For 16 crystals with the Heusler structure, the elastic constant C12, lattice parameter a and elastic constant C11 were calculated in the unnamed code at the PBEsol level and are listed in the table.

\begin{tabular}{lrrr}
\hline
crystal & C12 (GPa) & a (Å) & C11 (GPa) \\
\hline
ErYCu2 & 51.2 & 6.824 & 115 \\
AlFeCo2 & 73.8 & 5.626 & 387 \\
ScTaRu2 & 126.4 & 6.288 & 417 \\
V2CrFe & 128.2 & 5.696 & 508 \\
NiCu2Pb & 131.5 & 6.106 & 112 \\
LiTa2Mo & 144.8 & 6.335 & 230 \\
FeCo2Pb & 150.0 & 6.012 & 185 \\
InFeCo2 & 159.7 & 5.884 & 238 \\
MnNi2Sb & 163.2 & 5.966 & 161 \\
Ni2CuSn & 173.8 & 5.896 & 170 \\
GaFeCo2 & 181.4 & 5.637 & 287 \\
TaW2Mo & 190.8 & 6.348 & 470 \\
AlNi2Mo & 209.1 & 5.842 & 233 \\
TiTaRu2 & 211.8 & 6.190 & 340 \\
AlRu2Mo & 218.2 & 6.055 & 358 \\
AlRu2W & 267.6 & 6.069 & 299 \\
\hline
\end{tabular}

At the two ends of the elastic constant C11 range are V2CrFe, with 508 GPa, and NiCu2Pb, with 112 GPa. No clear trend connects the elastic constant C11 with the lattice parameter a here. Going down the group, the elastic constant C11 falls at each step: AlFeCo2 387 GPa, GaFeCo2 287 GPa, InFeCo2 238 GPa. Averaged over the 3 crystals that contain copper, the elastic constant C11 is 132 GPa. For the rest it is 316 GPa.